Crystals that contain cobalt, with minimum optical phonon frequency and volume per atom

This table holds calculated minimum optical phonon frequency and volume per atom for 8 crystals that contain cobalt. The method is PBEsol, and the program is GPAW.

| crystal | structure | min. optical phonon at Γ (cm⁻¹) | volume per atom (Å³) |
|---|---|---|---|
| TaCo2Cu | P4/mmm | 147.08 | 12.0 |
| KCo2SbAs | I4mm | 107.91 | 20.5 |
| CoCu2 | CdI2 type | 106.94 | 11.1 |
| Co3W | Cu3Au type | 160.53 | 11.2 |
| InFeCo2 | Heusler | 184.52 | 12.8 |
| CoWSi | half-Heusler | 251.54 | 13.9 |
| CoNiSi2 | P4/mmm | 120.61 | 10.7 |
| ZrCo2 | cubic Laves | 103.75 | 13.2 |

Between the minimum optical phonon frequency and the volume per atom there is no clear pattern here. The minimum optical phonon frequency ranges from 103.75 cm⁻¹ for ZrCo2 up to 251.54 cm⁻¹ for CoWSi.